**Calculated band gaps for crystals that contain gallium**

For this table we calculated the band gaps of 14 crystals that contain gallium, using PBE0@PBE as implemented in GPAW 26.7.0. The geometries going into these calculations come from a prior relaxation with PBE. The mean atomic mass is not a calculated result. It follows directly from the formula.

\begin{tabular}{lrr}
\hline
crystal & mean atomic mass (u) & band gap (eV) \\
\hline
Ga4InP5 (Imm2) & 54.9 & 2.639 \\
Y3GaO6 (R3) & 43.2 & 6.488 \\
GaAlN2 (I-42d) & 31.2 & 4.636 \\
Ga3InAsP3 (Amm2) & 61.5 & 1.843 \\
Ga2B3As2N3 (Cm) & 36.4 & 1.861 \\
YGaIn2N4 (Cm) & 55.5 & 1.889 \\
GaIn3O6 (R3) & 51.0 & 3.357 \\
TaGaC2 (R3m) & 68.7 & 1.964 \\
AlGa2InAs4 (Cm) & 72.6 & 1.411 \\
Al5GaSb6 (P31m) & 77.9 & 1.915 \\
LaGaO3 (P6\_3/mmc) & 51.3 & 4.788 \\
Ga3In2P5 (Imm2) & 59.4 & 2.277 \\
Al5GaAs6 (P31m) & 54.5 & 2.666 \\
Al2GaBN4 (Ama2) & 23.8 & 4.849 \\
\hline
\end{tabular}

- The largest band gap in this set belongs to Y3GaO6 (6.488 eV). The smallest belongs to AlGa2InAs4 (1.411 eV).
- On the whole, band gap and mean atomic mass move in opposite directions here: a larger band gap usually comes with a lower mean atomic mass.
- The trend does not hold for Ga4InP5 and Ga2B3As2N3. Ga4InP5 has a larger band gap than Ga2B3As2N3 (2.639 eV and 1.861 eV). Its mean atomic mass of 54.9 u is still higher than the 36.4 u of Ga2B3As2N3.
- The mean band gap is 4.878 eV for the 3 crystals that contain oxygen and 2.541 eV for all the others.